# Survey of density and formation energy across crystals of space group Pm

For 9 crystals of space group Pm, the density and formation energy were calculated with PBEsol using Quantum ESPRESSO, and the results are collected in the table below.

| crystal | density (g/cm³) | formation energy (eV/atom) |
|---|---|---|
| Mg3ZnCd2O6 | 4.81 | -1.8811 |
| AlIn3N4 | 6.32 | -0.3573 |
| AlGaO3 | 4.96 | -2.4238 |
| AlGa2InSb2As2 | 5.19 | -0.1757 |
| GaIn3N4 | 6.77 | -0.1531 |
| Al2Cd3HgPd2 | 9.09 | -0.2555 |
| Al2Ga2SbP3 | 3.83 | -0.3666 |
| AlAuRu3B7 | 8.30 | -0.0532 |
| ZrTiNb2Si4 | 5.87 | -0.7837 |

- In terms of formation energy, AlAuRu3B7 (-0.0532 eV/atom) and AlGaO3 (-2.4238 eV/atom) mark the two ends of the range.
- There is a general tendency for the formation energy to be higher where the density is higher, although the pattern is not strict.
- One departure from the trend involves AlIn3N4 and AlGa2InSb2As2. The density is 6.32 g/cm³ for AlIn3N4 and 5.19 g/cm³ for AlGa2InSb2As2, whereas the formation energy is -0.3573 eV/atom and -0.1757 eV/atom respectively, so the formation energy of AlIn3N4 is lower despite its higher density.
- The 3 crystals that contain indium have a mean formation energy of -0.2287 eV/atom, against -0.9607 eV/atom for the rest.